Maximum gap near the Fermi level, distance to the site's neighbours, maximum atomic spin moment and change in volume per atom across point defects in crystals that contain sulfur

The maximum gap near the Fermi level, distance to the site's neighbours, maximum atomic spin moment and change in volume per atom shown below for 7 point defects in crystals that contain sulfur were calculated with HSE06, with every run done in the unnamed plane-wave code.

| crystal | crystal structure | defect | max. gap near the Fermi level (eV) | mean distance to neighbours (Å) | max. spin moment of an atom (μB) | change in volume (%) |
|---|---|---|---|---|---|---|
| Cd5S4O | I-4m2 | P-doped, cell of 30 atoms | 0.85 | 2.55 | 0.44 | 0.3 |
| Ag2SO3 | P2_1/c | Sb-doped, cell of 48 atoms | 2.36 | 1.92 | 0.27 | 1.9 |
| Cu2ZnSnS4 | I-42m | Ru-doped, cell of 32 atoms | 0.79 | 2.40 | 2.02 | 0.9 |
| BaAl2Se2S2 | Cccm | P-doped, cell of 28 atoms | 2.21 | 2.36 | 0.43 | 0.4 |
| ZnS | zinc blende | 12.5% Co | 3.16 | 2.33 | 2.60 | -0.3 |
| BaLaAlS4 | P2_1/m | Gd-doped, cell of 28 atoms | 2.67 | 2.84 | 7.03 | -0.6 |
| Bi2S3O12 | C2/c | P-doped, cell of 34 atoms | 2.66 | 2.11 | 0.43 | 1.4 |

On the whole, the larger the maximum atomic spin moment, the smaller the change in volume per atom. Compare Ru-doped Cu2ZnSnS4 and P-doped Cd5S4O. The maximum atomic spin moment of Ru-doped Cu2ZnSnS4 (2.02 μB) is larger than that of P-doped Cd5S4O (0.44 μB), but the change in volume per atom of Ru-doped Cu2ZnSnS4 (0.9 %) is larger than that of P-doped Cd5S4O (0.3 %). Mean change in volume per atom: 1.2 % for the 3 crystals that contain oxygen, 0.1 % for all others. Gd-doped BaLaAlS4 and Sb-doped Ag2SO3 mark the lower and upper limits of the change in volume per atom, with -0.6 % and 1.9 % respectively.